# Magnesium-doped crystals: change in volume per atom, distance to the site's neighbours, maximum gap near the Fermi level and substitution energy

This table gives calculated change in volume per atom, distance to the site's neighbours, maximum gap near the Fermi level and substitution energy for 6 magnesium-doped crystals. The calculations used r2SCAN+D3(BJ) and were run in the unnamed code.

| crystal | crystal structure | defect | change in volume (%) | mean distance to neighbours (Å) | max. gap near the Fermi level (eV) | substitution energy (eV) |
|---|---|---|---|---|---|---|
| BeCdSn2As4 | I-42m | Mg-doped, cell of 40 atoms | 2.2 | 2.54 | 0.29 | -0.38 |
| MoSe2 | P6_3/mmc | Mg-doped, cell of 24 atoms | 1.8 | 2.60 | 0.40 | 3.01 |
| SiC | P6_3mc | Mg-doped, cell of 48 atoms | 1.4 | 2.09 | 0.81 | 4.28 |
| Na2O | antifluorite | Mg-doped, cell of 48 atoms | 0.7 | 2.07 | 2.52 | -0.23 |
| AlInO3 | P6_3/mmc | Mg-doped, cell of 30 atoms | 1.9 | 2.03 | 2.98 | 3.07 |
| ZrO2 | P2_1/c | Mg-doped, cell of 24 atoms | -0.7 | 2.17 | 3.35 | 7.93 |

The maximum gap near the Fermi level is largest for Mg-doped ZrO2 (3.35 eV) and smallest for Mg-doped BeCdSn2As4 (0.29 eV). On the whole, the maximum gap near the Fermi level and the substitution energy rise together, though not in every case. Mg-doped Na2O and Mg-doped MoSe2 go against this. Mg-doped Na2O has the larger maximum gap near the Fermi level (2.52 eV against 0.40 eV), yet its substitution energy is lower (-0.23 eV against 3.01 eV). The 3 crystals that contain oxygen have a mean maximum gap near the Fermi level of 2.95 eV, the rest one of 0.50 eV. Defect energies refer to neutral defects, with atoms exchanged with the pure elements.